## Results for sheets that contain titanium: work function and mean nearest-neighbour distance

Each of the 8 sheets that contain titanium below was calculated with PBEsol in Quantum ESPRESSO, and the table gives the resulting work function and mean nearest-neighbour distance.

\begin{tabular}{lrr}
\hline
crystal & work function (eV) & mean nearest-neighbour distance (Å) \\
\hline
ZrTi3Se4S4 & 5.449 & 2.462 \\
TiWTe2Se2 & 4.923 & 2.579 \\
TiWSe2S2 & 5.691 & 2.447 \\
Zr2TiVSe8 & 5.356 & 2.549 \\
TiVO4 & 6.216 & 1.933 \\
TiTeS & 5.095 & 2.516 \\
TiMoTe2Se2 & 4.683 & 2.593 \\
TiReS4 & 5.830 & 2.371 \\
\hline
\end{tabular}

Sorting by mean nearest-neighbour distance roughly sorts by work function as well, but in the opposite direction. This does not hold for Zr2TiVSe8 against TiTeS. With 2.549 Å its mean nearest-neighbour distance is larger than the 2.516 Å of TiTeS, but its work function is larger: 5.356 eV compared with 5.095 eV.